Calculated values of density and net spin moment per atom are given for 14 crystals of space group Amm2. All calculations were carried out in VASP 6.6.1 at the PBEsol level.

```
crystal	density (g/cm³)	net moment per atom (μB)
TiAu2CO	10.41	0.01
InCuSn2O6	6.28	0.02
MoPbSeO3	6.57	0.03
ZnCuSn4O10	6.02	0.06
Co3PtSi4	8.55	0.16
Co4Ir2WMo	15.12	0.18
RuPbSeO3	7.72	0.18
FeNiB2	7.28	0.23
MnCu4HgGe2Te8	6.34	0.29
Y2V2AlSb	5.60	0.54
ZrHf2Cr3N6	9.27	0.64
Mn2NiPd3Ge3	9.33	0.75
MgCo3O4	4.65	1.11
Mn5FeGe2	8.61	1.15
```

Of the crystals listed, Mn5FeGe2 has the largest net spin moment per atom, 1.15 μB, and TiAu2CO has the smallest net spin moment per atom, 0.01 μB. For the crystals listed here, the net spin moment per atom and the density appear to be unrelated.